**Crystals that contain sulfur: effective hole mass, band gap and effective electron mass**

Using VASP 6.6.1 at the optB88-vdW level, we obtained the effective hole mass, band gap and effective electron mass of 13 crystals that contain sulfur, as listed below. All calculations were performed on structures relaxed beforehand with PBE+D3(BJ). From the formula alone, the mean atomic mass is fixed, so it is not a computed result.

\begin{tabular}{lrrrr}
\hline
crystal & mean atomic mass (u) & hole mass (mₑ) & band gap (eV) & electron mass (mₑ) \\
\hline
Mo4SeS7 (P3m1) & 57 & 0.94 & 0.6 & 0.6 \\
Zr2SeS3 (P3m1) & 60 & 0.31 & 0.4 & 0.6 \\
In2SeS (P-6m2) & 85 & 0.14 & 0.4 & 0.1 \\
GaInSeS (P-6m2) & 74 & 0.34 & 0.5 & 0.1 \\
Ga2SeS (P3m1) & 63 & 0.28 & 1.0 & 0.1 \\
Sn4Se5S3 (P3m1) & 80 & 0.77 & 0.6 & 0.3 \\
Sn3SeS5 (P3m1) & 66 & 0.56 & 0.7 & 0.4 \\
In2SeS (P6\_3mc) & 85 & 0.17 & 0.5 & 0.1 \\
Al2SeS (P-6m2) & 41 & 0.51 & 1.3 & 0.5 \\
GaInS2 (P6\_3mc) & 62 & 0.29 & 0.9 & 0.2 \\
AlInS3 (Cm) & 48 & 0.77 & 1.0 & 0.4 \\
MoSeS (P6\_3mc) & 69 & 0.80 & 0.7 & 0.6 \\
Ga3InSe2S2 (P3m1) & 68 & 0.27 & 0.8 & 0.1 \\
\hline
\end{tabular}

Across the table, effective electron mass and effective hole mass broadly rise together. For Zr2SeS3 and Sn4Se5S3, the trend does not hold: the effective electron mass is 0.6 mₑ for Zr2SeS3 and 0.3 mₑ for Sn4Se5S3, whereas the effective hole mass is 0.31 mₑ and 0.77 mₑ, respectively, so the effective hole mass of Zr2SeS3 is smaller. Mo4SeS7 shows the largest effective hole mass in the set, 0.94 mₑ, and In2SeS (P-6m2) the smallest, 0.14 mₑ. The 6 crystals that contain indium have a mean effective hole mass of 0.33 mₑ, compared with 0.60 mₑ for the rest.